Calculated mean nearest-neighbour distance and density of states near the Fermi level of crystals of three elements

Listed here are mean nearest-neighbour distance and density of states near the Fermi level for 11 crystals of three elements. They were obtained from calculations with VASP 6.6.1 at the PBE level. Unlike the other columns, the mean atomic mass is obtained from the formula and not computed.

| crystal | structure | mean nearest-neighbour distance (Å) | mean atomic mass (u) | DOS within 0.2 eV of the Fermi level (states/eV per atom) |
|---|---|---|---|---|
| Al4AsN3 | Amm2 | 1.99 | 28.11 | 0.1 |
| ZnGeN2 | Ima2 | 1.88 | 41.51 | 0.0 |
| Ti4TaC5 | R-3m | 2.18 | 43.25 | 0.2 |
| Fe2Co2N | P4/mmm | 2.02 | 48.71 | 0.9 |
| Al2NiPd | P2_1/m | 2.47 | 54.77 | 0.3 |
| LiAl2Ir | Heusler | 2.62 | 63.28 | 0.4 |
| AlB4Sb5 | R3m | 2.32 | 67.90 | 0.1 |
| TaNb2N3 | P-3m1 | 2.20 | 68.13 | 0.5 |
| ZnIr2Si2 | P-3m1 | 2.42 | 101.20 | 0.3 |
| BaZrSb6 | C2/m | 2.98 | 119.89 | 0.3 |
| AgAuHg6 | R-3m | 2.96 | 188.55 | 0.3 |

At the upper end of the mean nearest-neighbour distance range is BaZrSb6 with 2.98 Å. At the lower end is ZnGeN2 with 1.88 Å. The mean nearest-neighbour distance and the mean atomic mass broadly rise together: a larger mean nearest-neighbour distance usually comes with a higher mean atomic mass. Al2NiPd and TaNb2N3 do not follow this tendency. Al2NiPd has the larger mean nearest-neighbour distance (2.47 Å against 2.20 Å), but its mean atomic mass (54.77 u) is lower than that of TaNb2N3 (68.13 u). The mean nearest-neighbour distance of BaZrSb6 (2.98 Å) is close to that of AgAuHg6 (2.96 Å), while their mean atomic masses differ markedly: 119.89 u against 188.55 u.